We calculated the shear modulus, Poisson's ratio, minimum optical phonon frequency and transverse speed of sound of 15 crystals of space group R3m with r2SCAN, using VASP 6.6.1, and collect the values below.

```
crystal   shear modulus (GPa)  Poisson's ratio  min. optical phonon at Γ (cm⁻¹)  transverse speed of sound (km/s)
InBP2                   51.36            0.259                            96.74                             3.471
Si6SnPb                 47.15            0.236                            63.33                             3.304
AlBP2                   78.49            0.212                           146.40                             5.507
HgCdSe2                 14.21            0.372                            24.39                             1.460
MgGeN2                  73.33            0.287                           161.95                             4.108
In2AsP                  31.69            0.285                            49.33                             2.482
AgSbS2                  10.31            0.421                            19.05                             1.411
InBSbP                  49.35            0.235                            68.66                             3.060
Si6GeSn                 58.79            0.218                            98.48                             4.161
InBAsP                  50.17            0.250                            76.61                             3.192
In2SbAs                 24.60            0.284                            38.07                             2.104
GaAlSb2                 32.62            0.251                            46.36                             2.598
B2SbAs                 106.30            0.155                           116.88                             4.326
Cd2TeS                  15.26            0.341                            33.24                             1.699
AlHgSbSe                23.33            0.300                            28.13                             1.966
```

At the top of the minimum optical phonon frequency range stands MgGeN2 with 161.95 cm⁻¹. At the bottom stands AgSbS2 with 19.05 cm⁻¹. The minimum optical phonon frequency and the shear modulus tend to move together. Where the minimum optical phonon frequency is higher, the shear modulus is mostly higher too.

An exception appears between MgGeN2 (minimum optical phonon frequency 161.95 cm⁻¹, shear modulus 73.33 GPa) and B2SbAs (minimum optical phonon frequency 116.88 cm⁻¹, shear modulus 106.30 GPa). The minimum optical phonon frequency is higher for MgGeN2, but its shear modulus is lower. The mean minimum optical phonon frequency is 101.06 cm⁻¹ for the 5 crystals that contain boron and 56.23 cm⁻¹ for the remaining ones.